### The net spin moments per atom of crystals that contain silicon

The table lists the net spin moments per atom of 19 crystals that contain silicon, calculated with PBE in VASP. Only the mean atomic mass is taken directly from the formula.

```
crystal               net moment per atom (μB)  mean atomic mass (u)
MnNi4SiC2 (I4/mcm)                        0.39                  42.7
Mn6ZnSi4 (R-3m)                           0.93                  46.1
Ta2V3Si (P6_3/mmc)                        0.00                  90.5
HfVNiSi2 (I-4m2)                          0.07                  68.9
Nb4V2Si5 (Ibam)                           0.00                  55.8
V5Si2C (I4/mcm)                           0.00                  40.4
V6AuSi (Pm-3)                             0.25                  66.3
Mn4Co9Ru2Si5 (R-3m)                       1.09                  54.6
VCo2MoSi2 (Fmm2)                          0.03                  53.5
V5Si3 (P6_3/mcm)                          0.10                  42.4
Sc2Fe3CoSi4 (Pma2)                        0.10                  42.9
V4Rh4Si6Ge (I4/mmm)                       0.00                  57.1
V4Ni4Si3Sn (P-43m)                        0.33                  53.5
VPtSi (P-62m)                             0.38                  91.4
Sc2VCo2Si3 (Cmcm)                         0.26                  42.9
ZrCr4Si2 (P4_2/mnm)                       0.00                  50.8
Nb4Mn2Si5 (Ibam)                          0.00                  56.5
MgCo6Si4Ge2 (P6/mmm)                      0.00                  48.9
Co2SiO4 (spinel)                          0.86                  30.0
```

Across these crystals, the mean atomic mass gives no clear indication of the net spin moment per atom. For the 4 crystals that contain manganese, the net spin moment per atom averages 0.60 μB. The remaining crystals average 0.16 μB.